Computed lattice parameter a and width of the top valence band for crystals with the zinc-blende structure

I calculated the lattice parameter a and width of the top valence band of 14 crystals with the zinc-blende structure with PBE in the unnamed plane-wave code and list the results in the table below.

| crystal | a (Å) | top valence band width (eV) |
|---|---|---|
| AlN | 4.40 | 2.63 |
| BP | 4.55 | 5.43 |
| GaN | 4.55 | 3.50 |
| BAs | 4.81 | 5.07 |
| GaP | 5.51 | 3.28 |
| CdS | 5.93 | 2.02 |
| CuI | 6.08 | 1.47 |
| ZnTe | 6.18 | 2.43 |
| NaCl | 6.25 | 0.33 |
| YP | 6.29 | 0.81 |
| MgTe | 6.51 | 1.39 |
| AgI | 6.63 | 1.59 |
| KCl | 7.07 | 0.03 |
| CsBr | 8.19 | 0.18 |

- I observe a tendency for the width of the top valence band to decrease as the lattice parameter a increases, with some exceptions.
- An exception: BAs has a larger lattice parameter a than AlN (4.81 Å against 4.40 Å), yet its width of the top valence band of 5.07 eV is larger than the 2.63 eV of AlN.
- I find the largest lattice parameter a for CsBr and the smallest for AlN, at 8.19 Å and 4.40 Å respectively.